The table below gives the distance to the site's neighbours and change in volume per atom of 7 point defects in crystals that contain oxygen, which I calculated with SevenNet-0 in SevenNet.

```
crystal   crystal structure                      defect  mean distance to neighbours (Å)  change in volume (%)
Sr3Ti2O7             I4/mmm  Hf-doped, cell of 24 atoms                             2.07                   3.4
NbFeO4                I-4m2  Mn-doped, cell of 48 atoms                             2.07                   0.0
HfTiO4             P2_12_12  Ga-doped, cell of 24 atoms                             2.04                   0.7
GeSn3O8                C2/m   V-doped, cell of 48 atoms                             1.99                  -1.2
Cd2As2O7               C2/m  Cl-doped, cell of 33 atoms                             2.96                   2.3
AlGaO3                   Cm                      25% Pb                             2.15                   8.1
GeSnO4                 P2/c  Bi-doped, cell of 24 atoms                             2.20                   6.9
```

Of all entries, AlGaO3 with 25% Pb shows the largest change in volume per atom (8.1 %) and V-doped GeSn3O8 the smallest (-1.2 %). Crystals with a larger distance to the site's neighbours mostly have a larger change in volume per atom as well. The tendency does not hold for Cl-doped Cd2As2O7 and AlGaO3 with 25% Pb. Although Cl-doped Cd2As2O7 has the larger distance to the site's neighbours, 2.96 Å compared with 2.15 Å, its change in volume per atom of 2.3 % is smaller than the 8.1 % of AlGaO3 with 25% Pb.